Maximum zone-centre phonon frequency without LO shift, Debye temperature and elastic constant C33 of crystals of space group R-3m

For 12 crystals of space group R-3m the maximum zone-centre phonon frequency without LO shift, Debye temperature and elastic constant C33 were computed with MACE-MPA-0+D3(BJ), using MACE 0.3.16, and the results are listed below. The mean atomic mass is listed for reference. It is fixed by the formula rather than computed.

| crystal | max. phonon at Γ, no LO shift (cm⁻¹) | mean atomic mass (u) | elastic Debye temperature (K) | C33 (GPa) |
|---|---|---|---|---|
| SiC5N8 | 1288.9 | 14 | 1142 | 518.19 |
| Y2AlGa2N5 | 639.8 | 41 | 552 | 441.57 |
| Mg4Zn3O7 | 575.6 | 29 | 659 | 319.25 |
| Zn3CdO4 | 509.7 | 47 | 438 | 278.61 |
| LiInO2 | 489.5 | 38 | 445 | 154.35 |
| NaN3 | 2214.1 | 16 | 399 | 117.35 |
| LiInS2 | 306.1 | 46 | 395 | 96.15 |
| KSbS2 | 233.9 | 56 | 273 | 58.25 |
| NaTlSe2 | 167.3 | 96 | 182 | 54.30 |
| Cs2ZnS2O6 | 848.0 | 45 | 257 | 48.10 |
| Cs2MgS2O6 | 853.6 | 41 | 309 | 44.03 |
| Cs2HgS2O6 | 825.2 | 57 | 152 | 34.80 |

The Debye temperature and the elastic constant C33 broadly move together here. A higher Debye temperature usually means a higher elastic constant C33, though not in every case. The trend does not hold everywhere. Cs2MgS2O6 has a higher Debye temperature than NaTlSe2 (309 K vs. 182 K), and still its elastic constant C33 (44.03 GPa) is lower than that of NaTlSe2 (54.30 GPa).